# Electron affinity, band gap and ionisation energy of films that contain germanium

For 12 films that contain germanium, the electron affinity, band gap and ionisation energy were computed at the rev-vdW-DF2 level with VASP. The table gives the results. All crystals entered the calculations in structures previously relaxed with PBE.

| crystal | crystal structure | film | electron affinity (eV) | band gap (eV) | ionisation energy (eV) |
|---|---|---|---|---|---|
| SiGe4Sn(11-20) | P3m1 | 6.2 Å, H-capped | 3.76 | 1.07 | 4.831 |
| SiGe2Sn(11-20) | R3m | 8.3 Å, H-capped | 3.85 | 0.88 | 4.726 |
| Mg2GeSe3(11-20) | P-3m1 | 7.9 Å | 3.86 | 1.21 | 5.063 |
| Ge2PbTe3(11-20) | – | 13 Å, Pb at the surface | 3.90 | 0.45 | 4.344 |
| Mg2TiGeO6(0001) | – | 9 Å, Ge at the surface | 4.09 | 3.38 | 7.468 |
| Ge2SnTe3(11-20) | – | 13 Å, Sn at the surface | 4.13 | 0.16 | 4.287 |
| GeTe(11-20) | – | 13 Å, Ge at the surface | 4.31 | 0.65 | 4.961 |
| GeSn(110) | zinc blende | 11.0 Å, H-capped | 4.38 | 0.24 | 4.623 |
| CdGe2Te3(11-20) | – | 13 Å, Cd at the surface | 4.48 | 0.42 | 4.901 |
| Ge3N4(0001) | P6_3/m | 7.8 Å | 5.55 | 0.62 | 6.178 |
| SiGeO4(010) | Cmmm | 9.3 Å | 5.93 | 1.85 | 7.788 |
| GeO2(001) | – | 9 Å, O at the surface | 6.78 | 0.47 | 7.250 |

The table shows a tendency for the ionisation energy to rise along with the band gap. SiGe4Sn(11-20) and GeO2(001) go against this tendency. SiGe4Sn(11-20) has the larger band gap (1.07 eV against 0.47 eV), yet its ionisation energy, 4.831 eV, is lower than that of GeO2(001), 7.250 eV. Among the 3 crystals that contain oxygen, the ionisation energy averages 7.502 eV. Outside this group the average is 4.879 eV. Of all entries, SiGeO4(010) has the highest ionisation energy, 7.788 eV, and Ge2SnTe3(11-20) the lowest, 4.287 eV.